The data set covers 6 crystals of space group P6_3/mmc that contain hydrogen. Their density, lattice parameter a and formation energy are computed values, from PET-OMat-S calculations run in UPET 0.3.1. Mean atomic masses are included for reference and are derived from the formulae, not from the calculations.

| crystal | density (g/cm³) | a (Å) | formation energy (eV/atom) | mean atomic mass (u) |
|---|---|---|---|---|
| VHI | 4.233 | 4.77 | 0.07 | 59.62 |
| Mg3ReH7 | 4.101 | 4.84 | −0.26 | 24.20 |
| Ba3ReH7 | 4.914 | 5.80 | −0.38 | 55.02 |
| Sr3ReH7 | 4.411 | 5.50 | −0.43 | 41.47 |
| Ca3ReH7 | 3.620 | 5.20 | −0.47 | 28.50 |
| CaH2 | 2.072 | 3.80 | −0.53 | 14.03 |

Of the crystals listed, CaH2 has the smallest lattice parameter a (3.80 Å) and Ba3ReH7 the largest (5.80 Å). In most cases, the entries with a larger lattice parameter a are also those with a higher density.

Ca3ReH7 and VHI go against this tendency. The lattice parameter a of Ca3ReH7 is larger (5.20 Å compared with 4.77 Å), but its density, at 3.620 g/cm³, is lower than the 4.233 g/cm³ of VHI. Along Mg3ReH7 4.84 Å, Ca3ReH7 5.20 Å, Sr3ReH7 5.50 Å, Ba3ReH7 5.80 Å, where one element is swapped for its heavier group neighbour at each step, the lattice parameter a rises steadily.